## Calculation results for crystals that contain cadmium, volume per atom, Debye temperature and longitudinal speed of sound

Below are 16 crystals that contain cadmium. For each, the volume per atom, Debye temperature and longitudinal speed of sound were calculated. The calculations used Stillinger-Weber in LAMMPS. Whether all of these crystals can be made is not shown by such calculations. Some have never been more than hypothetical.

| crystal | structure | volume per atom (Å³) | elastic Debye temperature (K) | longitudinal speed of sound (km/s) |
|---|---|---|---|---|
| Cd5Hg2Te6Se | Imm2 | 32.937 | 178.60 | 3.267 |
| Cd4Te3Se | Pmm2 | 32.311 | 201.83 | 3.558 |
| Zn3CdHg4Te8 | Cm | 31.597 | 166.77 | 3.169 |
| Cd3HgTe3S | Ima2 | 31.472 | 193.80 | 3.455 |
| Zn3CdHgTe5 | Cc | 30.446 | 185.18 | 3.425 |
| Cd5Te2Se2S | Imm2 | 29.466 | 230.29 | 3.842 |
| Cd5Te2SeS2 | R3m | 28.822 | 237.32 | 3.919 |
| Cd6Te2SeS3 | P3m1 | 28.105 | 249.09 | 4.050 |
| Zn2CdTe2S | Cm | 26.939 | 252.20 | 4.397 |
| ZnCd3Se4 | Pc | 26.375 | 261.93 | 4.183 |
| ZnCd4Se3S2 | Cm | 25.435 | 288.09 | 4.491 |
| CdHg5S6 | P31m | 25.083 | 219.32 | 3.775 |
| CdHg4S5 | I-4m2 | 25.071 | 222.88 | 3.809 |
| Zn2Cd4Se3S3 | P3m1 | 24.518 | 299.17 | 4.636 |
| Zn3Cd2Se2S3 | R3m | 22.742 | 319.45 | 4.919 |
| Zn3CdSe2S2 | Pm | 22.527 | 323.46 | 5.130 |

The volume per atom tends to fall as the Debye temperature rises. It is mostly smaller where the Debye temperature is higher. Cd6Te2SeS3 and CdHg5S6 break the tendency. With 249.09 K, the Debye temperature of Cd6Te2SeS3 is higher than the 219.32 K of CdHg5S6. Its volume per atom, 28.105 Å³, is larger than the 25.083 Å³ of CdHg5S6.